Listed here are maximum atomic spin moment, distance to the site's neighbours and density of states near the Fermi level for 7 point defects in crystals that contain silicon. They were obtained from calculations with VASP 6.6.1 at the LDA level.

| crystal | crystal structure | defect | max. spin moment of an atom (μB) | mean distance to neighbours (Å) | DOS within 0.4 eV of the Fermi level (states/eV per atom) |
|---|---|---|---|---|---|
| Fe2SiO4 | spinel | Nb-doped, cell of 28 atoms | 3.4 | 1.869 | 0.365 |
| MnCo2Si | Heusler | 25% Fe | 2.6 | 2.379 | 0.618 |
| CoSi | CsCl type | 12.5% In | 0.0 | 2.597 | 0.750 |
| Fe11Si5 | Pm-3m | 20% Sb | 2.5 | 2.493 | 0.925 |
| Fe5SiB2 | I4/mcm | 5% Mn | 1.6 | 2.157 | 1.077 |
| WSi2 | I4/mmm | 25% Cr | 1.4 | 2.609 | 0.644 |
| Fe3Si | Fm-3m | Ga-doped, cell of 32 atoms | 2.3 | 2.420 | 1.014 |

- Of the crystals listed, Nb-doped Fe2SiO4 has the largest maximum atomic spin moment, at 3.4 μB, and CoSi with 12.5% In the smallest, at 0.0 μB.
- The distance to the site's neighbours and the maximum atomic spin moment broadly move in opposite directions: a larger distance to the site's neighbours usually comes with a smaller maximum atomic spin moment.
- The tendency does not hold for Fe11Si5 with 20% Sb compared with Fe5SiB2 with 5% Mn. With a larger distance to the site's neighbours (2.493 Å, against 2.157 Å for Fe5SiB2 with 5% Mn), Fe11Si5 with 20% Sb has a larger maximum atomic spin moment, 2.5 μB against 1.6 μB.
- For the 4 crystals in the table that contain iron, the maximum atomic spin moment averages 2.5 μB. The remaining crystals average 1.3 μB.
- CoSi with 12.5% In (distance to the site's neighbours 2.597 Å) and WSi2 with 25% Cr (distance to the site's neighbours 2.609 Å) are nearly matched in distance to the site's neighbours. Their maximum atomic spin moments, 0.0 μB and 1.4 μB, are not.